# Calculated volume per atom, density and formation energy of crystals of space group R-3m that contain selenium

Listed here are 12 crystals of space group R-3m that contain selenium together with their volume per atom, density and formation energy. The calculations used PET-OMAD-S as implemented in UPET 0.3.1.

```
crystal	volume per atom (Å³)	density (g/cm³)	formation energy (eV/atom)
CsYSe2	31.15	5.061	-1.76
CsLaSe2	35.00	5.097	-1.69
CsScSe2	28.03	4.974	-1.61
Mg2SeS	18.76	3.532	-1.37
SrPbSe2	29.35	6.405	-1.28
LiInSe2	21.07	5.511	-0.81
HfSnSe4	23.61	7.187	-0.63
Pb4SeS3	26.38	7.898	-0.54
Pb5Se2S3	26.78	7.999	-0.54
Pb2SeS	27.05	8.063	-0.54
Pb4Te3Se	32.15	8.333	-0.41
Bi4Se3	29.55	8.611	-0.27
```

The highest density in the table belongs to Bi4Se3, at 8.611 g/cm³, and the lowest to Mg2SeS, at 3.532 g/cm³. Crystals with a higher formation energy mostly have a higher density as well.

Mg2SeS and CsYSe2 go against this: Mg2SeS has the higher formation energy of the two (-1.37 eV/atom against -1.76 eV/atom), yet its density is lower, 3.532 g/cm³ against 5.061 g/cm³. A mean density of 7.740 g/cm³ holds for the 5 crystals that contain lead, against 5.710 g/cm³ for the rest. The density increases step by step along CsScSe2 4.974 g/cm³, CsYSe2 5.061 g/cm³, CsLaSe2 5.097 g/cm³, in which a single element moves down its group.